**The formation energy and lattice parameter b of crystals of space group C2/m that contain oxygen**

Calculations with PBE+D4 in CP2K provide the formation energy and lattice parameter b of 6 crystals of space group C2/m that contain oxygen, which are set out in the table below.

| crystal | formation energy (eV/atom) | b (Å) |
|---|---|---|
| Li2CO3 | −1.8432 | 4.8968 |
| NaLiCO3 | −1.7485 | 5.4801 |
| CuPH2O2 | −0.7007 | 5.6066 |
| In3Cu5O4 | −0.3756 | 5.9239 |
| In3Au5O4 | −0.1481 | 6.3831 |
| AgPH2O2 | −0.7434 | 7.3534 |

Within this set, In3Au5O4 has the highest formation energy, at −0.1481 eV/atom, whereas Li2CO3 has the lowest formation energy, at −1.8432 eV/atom. The lattice parameter b and the formation energy broadly move together in this set, so that crystals with a larger lattice parameter b mostly show a higher formation energy as well. An exception can be seen in AgPH2O2 compared with In3Cu5O4, since AgPH2O2 has a larger lattice parameter b (7.3534 Å as opposed to 5.9239 Å) but a lower formation energy (−0.7434 eV/atom as opposed to −0.3756 eV/atom).